Calculated maximum atomic spin moment and maximum gap near the Fermi level of point defects in crystals that contain oxygen

This table lists 11 point defects in crystals that contain oxygen together with their maximum atomic spin moment and maximum gap near the Fermi level, each computed with PBE+D3 as implemented in GPAW. All structures had been optimised with PBE before the present calculations.

| crystal | crystal structure | defect | max. spin moment of an atom (μB) | max. gap near the Fermi level (eV) |
|---|---|---|---|---|
| SiGeO4 | I-4 | Ga-doped, cell of 30 atoms | 0.106 | 4.63 |
| KBe2BO3F2 | R32 | Ge-doped, cell of 36 atoms | 0.200 | 3.57 |
| SiO2 | P4_12_12 | 25% Sb | 0.179 | 3.30 |
| LiAsO3 | R-3 | 12.5% Sn | 0.059 | 3.02 |
| AlGaO3 | C2/m | 16.7% Mg | 0.101 | 2.99 |
| MgGa2O4 | spinel | Ga vacancy, cell of 27 atoms | 0.275 | 2.54 |
| MgZnGa4O8 | F-43m | Zn-on-Ga antisite, cell of 28 atoms | 0.115 | 2.10 |
| Al3InO6 | R3 | 16.7% N | 0.277 | 1.75 |
| MgZnO2 | P3m1 | Ag-doped, cell of 36 atoms | 0.273 | 1.27 |
| ZnIn2O4 | spinel | In vacancy, cell of 27 atoms | 0.267 | 0.91 |
| GeSnO4 | Pmn2_1 | Ge vacancy, cell of 23 atoms | 0.446 | 0.76 |

A larger maximum atomic spin moment is, for the most part, accompanied by a smaller maximum gap near the Fermi level. Comparing Ge-doped KBe2BO3F2 with AlGaO3 with 16.7% Mg illustrates a departure from the trend. With a maximum atomic spin moment of 0.200 μB against 0.101 μB, Ge-doped KBe2BO3F2 might be expected to follow the pattern, yet its maximum gap near the Fermi level of 3.57 eV is larger than the 2.99 eV found for AlGaO3 with 16.7% Mg. A further exception is found for Ga-doped SiGeO4 and LiAsO3 with 12.5% Sn: Ga-doped SiGeO4 has the larger maximum atomic spin moment of the two (0.106 μB against 0.059 μB), yet its maximum gap near the Fermi level (4.63 eV) is larger than that of LiAsO3 with 12.5% Sn (3.02 eV). The maximum atomic spin moment is largest for the Ge vacancy in GeSnO4, at 0.446 μB, and smallest for LiAsO3 with 12.5% Sn, at 0.059 μB.